**Table of elastic constant C33, formation energy and bulk modulus for crystals that contain oxygen**

Listed below are 14 crystals that contain oxygen together with their elastic constant C33, formation energy and bulk modulus, as obtained from calculations with PBEsol in VASP. The mean atomic mass in the table is not a calculated result but follows directly from the chemical formula.

| crystal | mean atomic mass (u) | C33 (GPa) | formation energy (eV/atom) | bulk modulus (GPa) |
|---|---|---|---|---|
| HfSn2O6 (I4/mmm) | 57 | 531.89 | -2.2204 | 228.41 |
| BaSrHf2O6 (P4/mmm) | 68 | 360.39 | -3.4824 | 174.24 |
| Sr2ZrHfO6 (P4/mmm) | 54 | 359.36 | -3.4168 | 170.50 |
| HfGeN2O (I4mm) | 59 | 302.16 | -1.2626 | 149.93 |
| MgSb2O6 (P-42_1m) | 40 | 296.13 | -1.7488 | 159.85 |
| Ba2MnCrO6 (P4/mmm) | 48 | 285.39 | -2.3154 | 184.03 |
| Ba2HfPbO6 (P4/mmm) | 76 | 275.54 | -2.6350 | 144.94 |
| ScInO3 (R32) | 42 | 233.03 | -2.6217 | 176.39 |
| Sc2TiBiO6 (R3) | 44 | 172.57 | -2.8322 | 151.94 |
| Ba2NbFeO6 (P4/mmm) | 52 | 165.93 | -2.5989 | 141.48 |
| TeO2 (P4_32_12) | 53 | 123.17 | -1.1194 | 45.18 |
| Cd2GeO4 (I-42d) | 52 | 104.29 | -1.4019 | 78.07 |
| BaMoP2O8 (P-3m1) | 35 | 82.26 | -2.4410 | 75.40 |
| K2Na2I2O (I4/mmm) | 56 | 43.80 | -1.3451 | 17.71 |

The data suggest that elastic constant C33 and bulk modulus are linked, in the sense that a higher bulk modulus is mostly found together with a higher elastic constant C33. The trend does not hold for all pairs. The elastic constant C33 of HfGeN2O is higher than that of ScInO3 (302.16 GPa against 233.03 GPa), but its bulk modulus is lower (149.93 GPa against 176.39 GPa). Averaged over the 5 crystals that contain hafnium, the elastic constant C33 is 365.87 GPa. The average for the other crystals is 167.40 GPa.